Listed below are the formation energy, density and volume per atom of 7 crystals that contain lithium. The numbers come from calculations with AM05 as the method and SIESTA 5.4.2 as the code. The column of mean atomic mass comes from the formula, not from the calculations.

```
crystal    structure  formation energy (eV/atom)  density (g/cm³)  mean atomic mass (u)  volume per atom (Å³)
LiIn2Cu3       P-3m1                        0.20              6.6                 71.20                18.023
LiInSe        P4/mmm                       -0.51              4.4                 66.91                25.535
CsLi3Br4       Pm-3m                       -1.51              3.0                 59.17                32.221
Li2NbBiS6        R-3                       -0.56              4.0                 50.81                21.360
RbLi4La       P6/mmm                        0.20              2.0                 42.02                35.333
CsLi2CuO2     I4/mmm                       -1.24              4.6                 40.39                14.448
LiTi2S4       spinel                       -1.47              3.0                 32.99                18.256
```

The density spans from 2.0 g/cm³ for RbLi4La to 6.6 g/cm³ for LiIn2Cu3. As a rule, where the density is higher, the volume per atom is smaller. LiInSe and LiTi2S4 go against this tendency: LiInSe has the higher density (4.4 g/cm³ against 3.0 g/cm³), yet its volume per atom is larger, 25.535 Å³ against 18.256 Å³. The higher density of LiInSe comes from its heavier atoms. Their mean mass is 66.91 u, while that of LiTi2S4 is 32.99 u, and this more than makes up for the larger volume per atom of LiInSe.